# Distance to the site's neighbours and substitution energy for point defects in crystals that contain tellurium

For 10 point defects in crystals that contain tellurium I ran MACE-MPA-0 calculations in MACE. The table shows the resulting distance to the site's neighbours and substitution energy.

\begin{tabular}{lrrrr}
\hline
crystal & crystal structure & defect & mean distance to neighbours (Å) & substitution energy (eV) \\
\hline
ThSbTe & P4/nmm & La-doped, cell of 24 atoms & 3.3331 & -0.84 \\
TiPtTe2Se2 & – & Sb-doped, sheet, cell of 24 atoms & 2.8788 & 1.08 \\
ZnTe & wurtzite & Ge-doped, cell of 36 atoms & 2.8666 & 1.51 \\
In2CuAgTe4 & I-4 & Ge-doped, cell of 32 atoms & 2.8064 & 1.04 \\
MgZn6Te7 & R3m & Ga-doped, cell of 42 atoms & 2.7220 & 0.67 \\
Zn2Cd2TeSe3 & Pmm2 & Sb-doped, cell of 32 atoms & 2.6749 & 1.71 \\
CdHg2Te3 & P3m1 & As-doped, cell of 24 atoms & 2.6390 & 0.77 \\
HgTe & zinc blende & Cu-doped, cell of 32 atoms & 2.6331 & 0.12 \\
Ga2Te3 & I4\_1md & Si-doped, cell of 30 atoms & 2.5639 & 0.92 \\
Hf3Te2Se2S2 & – & P-doped, sheet, cell of 27 atoms & 2.5194 & 0.57 \\
\hline
\end{tabular}

The distance to the site's neighbours ranges from 2.5194 Å for P-doped Hf3Te2Se2S2 up to 3.3331 Å for La-doped ThSbTe. In this set, the distance to the site's neighbours and the substitution energy don't seem to be connected in any obvious way.